# Tellurium-doped crystals that contain nitrogen compared by change in volume per atom, substitution energy and gap between filled and empty levels

This table covers 7 tellurium-doped crystals that contain nitrogen. Its columns hold the change in volume per atom, substitution energy and gap between filled and empty levels, which we obtain from r2SCAN calculations in the unnamed code.

| crystal | crystal structure | defect | change in volume (%) | substitution energy (eV) | gap between filled and empty levels (eV) |
|---|---|---|---|---|---|
| AgCSN | Pnnm | Te-doped, cell of 32 atoms | 3.9 | 0.8 | 2.54 |
| Si3N4 | P31c | Te-doped, cell of 28 atoms | 5.1 | 8.5 | 2.48 |
| Hf3N4 | I-43d | Te-doped, cell of 56 atoms | 1.0 | 8.8 | 1.38 |
| Ge3N4 | P6_3/m | Te-doped, cell of 28 atoms | 1.5 | 5.2 | 1.34 |
| CuPN2 | I-42d | Te-doped, cell of 32 atoms | 6.1 | 6.4 | 0.40 |
| Th2BrN2Cl | P2_1/m | Te-doped, cell of 24 atoms | 2.5 | 3.0 | 0.06 |
| GaN | wurtzite | Te-doped, cell of 36 atoms | 3.3 | 7.2 | 0.00 |

We find the largest change in volume per atom for Te-doped CuPN2, at 6.1 %, and the smallest change in volume per atom for Te-doped Hf3N4, at 1.0 %. Knowing the change in volume per atom of a crystal in this table tells us little about its substitution energy.